This entry collects ionisation energy, electron affinity and minimum direct gap of 19 films with (11-20) faces, each obtained with PBEsol in SIESTA.

```
crystal,crystal structure,film,ionisation energy (eV),electron affinity (eV),minimum direct gap (eV)
InN(11-20),wurtzite,9.0 Å,5.40,4.9,0.543
ZnCdO2(11-20),R3m,6.7 Å,5.73,4.7,1.039
GaIn3N4(11-20),R3m,5.2 Å,4.96,4.4,0.538
LiInTe2(11-20),P3m1,11.3 Å,5.30,4.4,0.937
InSb(11-20),wurtzite,7.0 Å,4.84,4.1,1.157
GaInP2(11-20),R3m,8.0 Å,5.26,4.0,1.733
MgZn3O4(11-20),R3m,6.5 Å,5.78,3.9,1.898
ZnCdSe2(11-20),R3m,6.2 Å,5.76,3.9,1.900
AlAs(11-20),wurtzite,12.0 Å,5.37,3.8,1.611
MgCd2S3(11-20),P3m1,6.1 Å,6.00,3.6,2.380
Li2SnN2(11-20),P-3m1,6.5 Å,4.23,3.4,0.873
Si2Ge3Sn(11-20),P3m1,"4.1 Å, H-capped",4.90,2.8,2.141
Mg4TeS3(11-20),P3m1,6.2 Å,5.57,2.8,2.809
Ge(11-20),P6_3/mmc,"4.1 Å, H-capped",5.33,2.5,3.173
SrCuSb(11-20),P6_3/mmc,4.5 Å,3.68,2.5,1.218
MgO(11-20),wurtzite,5.0 Å,5.17,2.3,2.848
ScGaN2(11-20),P3m1,8.4 Å,4.16,2.2,1.946
SiC(11-20),wurtzite,"7.7 Å, H-capped",5.14,2.2,2.913
Na2HCl(11-20),R-3m,7.4 Å,4.56,0.9,3.667
```

- The minimum direct gap of Na2HCl(11-20), 3.667 eV, is the largest minimum direct gap listed, while that of GaIn3N4(11-20), 0.538 eV, is the smallest minimum direct gap.
- In general, the minimum direct gap is smaller where the electron affinity is larger.
- The tendency does not hold for GaInP2(11-20) and Li2SnN2(11-20). With a larger electron affinity (4.0 eV against 3.4 eV), GaInP2(11-20) still has a larger minimum direct gap (1.733 eV against 0.873 eV).
- Averaged over the 5 crystals that contain indium, the minimum direct gap is 0.982 eV, compared with 2.173 eV for the rest.